Survey of density of states near the Fermi level and mean nearest-neighbour distance across crystals that contain carbon

The density of states near the Fermi level and mean nearest-neighbour distance tabulated here were calculated for 13 crystals that contain carbon. The calculations used PBE and were run in Quantum ESPRESSO.

| crystal | structure | DOS within 0.2 eV of the Fermi level (states/eV per atom) | mean nearest-neighbour distance (Å) |
|---|---|---|---|
| La3PbC | Pm-3m | 0.522 | 2.8405 |
| Hf2PC | P-3m1 | 0.514 | 2.4164 |
| Ta2Cr3CN4 | P3m1 | 0.504 | 2.0928 |
| TaVC2 | R-3m | 0.416 | 2.1486 |
| Nb4CN3 | Cmmm | 0.413 | 2.1907 |
| Ta2GaC | P6_3/mmc | 0.396 | 2.3435 |
| Hf2VCN2 | P3m1 | 0.393 | 2.1837 |
| Ti4CN3 | R-3m | 0.371 | 2.1267 |
| HfTi2CN2 | P3m1 | 0.367 | 2.1760 |
| Zr4CN3 | R-3m | 0.316 | 2.3019 |
| Nb2WCN2 | P-6m2 | 0.274 | 2.1976 |
| TaCrCN | Pmm2 | 0.200 | 2.1098 |
| ZrHf3C4 | R-3m | 0.142 | 2.3301 |

At 0.522 states/eV per atom, the density of states near the Fermi level of La3PbC exceeds that of every other entry, and at 0.142 states/eV per atom, the density of states near the Fermi level of ZrHf3C4 is below all the rest. There is no evident trend linking the density of states near the Fermi level to the mean nearest-neighbour distance across these entries. The densities of states near the Fermi level of Zr4CN3 and ZrHf3C4, at 0.316 states/eV per atom and 0.142 states/eV per atom, are well apart, even though their mean nearest-neighbour distances are nearly equal at 2.3019 Å and 2.3301 Å.